# Computed work function and density of states near the Fermi level of selected films with (11-20) faces

12 films with (11-20) faces are listed below with their work function and density of states near the Fermi level. All values were calculated with rev-vdW-DF2 in CP2K. Geometries come from an earlier relaxation with PBE.

```
crystal,crystal structure,film,work function (eV),DOS within 0.2 eV of the Fermi level (states/eV per atom)
Cd3TeS2(11-20),P-3m1,6.0 Å,5.0,0.5
ZrMoN2(11-20),P-6m2,7.5 Å,3.9,0.7
Rh(11-20),hcp,8.2 Å,4.5,1.6
LaY(11-20),R3m,7.4 Å,3.0,1.6
TaMoN2(11-20),P6_3/mmc,5.8 Å,4.1,0.4
TaWMo(11-20),P3m1,6.8 Å,5.0,1.0
AlInBi2(11-20),R-3m,6.4 Å,4.2,0.7
Si3SnC2(11-20),P3m1,5.3 Å,4.8,0.4
Nb2MoCN2(11-20),P-6m2,4.4 Å,4.2,0.8
TaSiC2(11-20),R3m,9.6 Å,4.3,0.2
MoP(11-20),WC type,8.1 Å,4.9,1.0
TaW2N3(11-20),P-6m2,7.3 Å,4.8,0.4
```

The density of states near the Fermi level and the work function show no consistent connection here.